The table below lists the density of states near the Fermi level and work function of 9 films with (0001) faces, all of which were calculated with PBE in Quantum ESPRESSO. As a preliminary step, the crystal structures had been relaxed with PBEsol, and these structures were then used unchanged.

```
crystal	crystal structure	film	DOS within 0.2 eV of the Fermi level (states/eV per atom)	work function (eV)
HfTaSi4(0001)	–	9 Å, Hf at the surface	0.59	3.5
VSi2(0001)	P6_222	6.3 Å	1.05	4.2
Pt2Si3(0001)	P6_3/mmc	18.0 Å	0.31	4.3
Sb(0001)	R-3m	18.4 Å	0.11	4.3
Al3Ni2(0001)	R-3m	9.9 Å	0.46	4.3
TaGe2(0001)	P6_222	11.2 Å	0.71	4.3
Ti(0001)	hcp	6.9 Å	2.06	4.5
In2Ni2Au(0001)	–	10 Å, Au at the surface	0.54	4.6
Ni3S2(0001)	R32	14.0 Å	0.71	5.2
```

Within the table, Ti(0001) has the highest density of states near the Fermi level, at 2.06 states/eV per atom, while Sb(0001) has the lowest, at 0.11 states/eV per atom. In the present set, the density of states near the Fermi level varies without any clear dependence on the work function.